# The minimum optical phonon frequency, maximum zone-centre phonon frequency without LO shift, bulk modulus and elastic constant C13 of crystals that contain cobalt

Below you will find 12 crystals that contain cobalt, each with its minimum optical phonon frequency, maximum zone-centre phonon frequency without LO shift, bulk modulus and elastic constant C13. These numbers were calculated, not measured: the method is MACE-MPA-0, and the program is MACE 0.3.16.

| crystal | min. optical phonon at Γ (cm⁻¹) | max. phonon at Γ, no LO shift (cm⁻¹) | bulk modulus (GPa) | C13 (GPa) |
|---|---|---|---|---|
| CoPdPt2Si8 (R-3m) | -35 | 354 | 147 | 139 |
| Zr4CoHg (I422) | 29 | 193 | 113 | 87 |
| Co11Pd3 (P3m1) | 31 | 259 | 192 | 104 |
| Al2CoCu (P3m1) | 33 | 334 | 124 | 85 |
| CoRh7Ru6 (P3m1) | 34 | 252 | 304 | 175 |
| Zr4CoAg (I422) | 40 | 208 | 113 | 88 |
| FeCo2Ni2Pt3 (P4mm) | 56 | 224 | 213 | 183 |
| Co2Cu3AuSn6 (P312) | 61 | 219 | 82 | 52 |
| CoPtRu2Si8 (P4mm) | 68 | 358 | 166 | 162 |
| Al5CoRu4 (P4/mmm) | 79 | 331 | 189 | 110 |
| FeCoSi4 (R-3m) | 92 | 315 | 163 | 113 |
| CoNi3SiGe (P3m1) | 92 | 337 | 188 | 102 |

- Of all the crystals in the table, CoRh7Ru6 has the highest bulk modulus, 304 GPa, and Co2Cu3AuSn6 has the lowest, 82 GPa.
- There is a tendency here: a higher elastic constant C13 usually goes along with a higher bulk modulus.
- The trend is not followed by CoPdPt2Si8 and Co11Pd3. The elastic constant C13 of CoPdPt2Si8 is higher (139 GPa, against 104 GPa for Co11Pd3), while the bulk modulus of CoPdPt2Si8, at 147 GPa, is lower than the 192 GPa of Co11Pd3.
- A further exception shows up when we compare CoPtRu2Si8 with Al5CoRu4. Even though CoPtRu2Si8 has the higher elastic constant C13 of the two (162 GPa versus 110 GPa), the bulk modulus of CoPtRu2Si8 is lower, with 166 GPa while Al5CoRu4 reaches 189 GPa.
- If you take only the 3 crystals that contain ruthenium, their bulk modulus averages 220 GPa, compared with 148 GPa for the rest.

Here is how to read a negative phonon frequency in this table: it is an imaginary frequency written with a minus sign. A structure with such a frequency is not stable in this form.